### Crystals of space group P321 that contain fluorine: lattice parameter c, formation energy and volume per atom

Listed below are 10 crystals of space group P321 that contain fluorine with their lattice parameter c, formation energy and volume per atom, each worked out in VASP with PBE+U.

| crystal | c (Å) | formation energy (eV/atom) | volume per atom (Å³) |
|---|---|---|---|
| NaFeHgF6 | 5.204 | -2.45 | 14.7 |
| MnInAgF6 | 5.119 | -2.51 | 15.3 |
| YCoAgF6 | 5.042 | -2.98 | 15.2 |
| InFeAgF6 | 5.033 | -2.37 | 14.9 |
| NaMnInF6 | 4.984 | -2.94 | 14.4 |
| NaInCoF6 | 4.808 | -2.72 | 13.6 |
| LiGaFeF6 | 4.720 | -2.90 | 11.6 |
| LiMnZnF6 | 4.647 | -2.80 | 11.6 |
| LiScNiF6 | 4.646 | -3.38 | 11.7 |
| FeCoCuF6 | 4.616 | -2.24 | 12.2 |

If we split the table, the 3 crystals that contain lithium come to a mean volume per atom of 11.6 Å³, against 14.3 Å³ for all others. The volume per atom and the lattice parameter c mostly go up together in this table: a larger volume per atom usually comes with a larger lattice parameter c. Not every crystal fits, though. FeCoCuF6 has a larger volume per atom than LiGaFeF6 (12.2 Å³ against 11.6 Å³), yet a smaller lattice parameter c (4.616 Å against 4.720 Å). YCoAgF6 is a further exception. Its volume per atom is larger than that of NaFeHgF6 (15.2 Å³ against 14.7 Å³), yet its lattice parameter c is smaller than that of NaFeHgF6 (5.042 Å against 5.204 Å).

Not all of these crystals are known to be makeable. Calculations like these cannot show that, and some of the crystals exist only on paper.